The table listed the densities of states near the Fermi level of 13 crystals of space group Amm2, calculated with LDA in SIESTA 5.4.2. Before these calculations, all structures had been relaxed using PBE. The mean atomic mass listed for each crystal followed from its formula and was not computed.

| crystal | mean atomic mass (u) | DOS within 0.2 eV of the Fermi level (states/eV per atom) |
|---|---|---|
| CaZrGa2Pb2 | 114.19 | 0.55 |
| Hf3CoPd2Ge3 | 113.90 | 0.59 |
| Cu2AuSn | 110.69 | 0.29 |
| Ta3CN2 | 97.15 | 0.22 |
| HfTiGe2 | 92.90 | 0.46 |
| Ta2NbCN2 | 82.47 | 0.24 |
| HfTiSi4 | 56.45 | 0.24 |
| TiVWN3 | 54.11 | 0.17 |
| Al5CoNi3Ru | 47.10 | 0.57 |
| ZrTiSi4 | 41.91 | 0.24 |
| TiNbB2 | 40.60 | 0.41 |
| FeCoB2 | 34.10 | 0.67 |
| Al3B5C | 16.33 | 0.17 |

Sorting the crystals by mean atomic mass left their values of density of states near the Fermi level without any clear pattern. Taken separately, the 3 crystals that contain cobalt averaged 0.61 states/eV per atom in density of states near the Fermi level, while the others averaged 0.30 states/eV per atom.